The following table contains calculated values of the longitudinal speed of sound and density for 9 crystals of three elements. The calculations were carried out in SIESTA with PBE. Unlike the other columns, the mean atomic mass was not calculated but derived from the formula.

```
crystal          structure  longitudinal speed of sound (km/s)  mean atomic mass (u)  density (g/cm³)
La2Ir2I           P6_3/mmc                                3.20                 157.8            8.942
Ba2SeS              P4/mmm                                3.95                  96.4            4.512
InAlSb2                R3m                                3.97                  96.3            4.790
Ga2HgSe4               I-4                                3.12                  93.7            5.673
HfPbO3    cubic perovskite                                5.36                  86.7           10.016
Al2CdSe4            spinel                                4.49                  68.9            4.832
CuSnP2               I-42d                                4.60                  61.1            4.601
CaRuO3    cubic perovskite                                7.14                  37.8            5.199
Al2PN                P-4m2                                8.50                  24.7            2.699
```

In this set, the longitudinal speed of sound is highest for Al2PN and lowest for Ga2HgSe4, with values of 8.50 km/s and 3.12 km/s. As a rule, the crystals with the higher mean atomic mass are those with the lower longitudinal speed of sound. An exception is found in Ba2SeS and Ga2HgSe4: Ba2SeS has the higher mean atomic mass of the two (96.4 u against 93.7 u), yet its longitudinal speed of sound is higher than that of Ga2HgSe4 (3.95 km/s against 3.12 km/s). Averaged over the 3 crystals that contain selenium, the longitudinal speed of sound is 3.85 km/s, and averaged over the others, 5.46 km/s.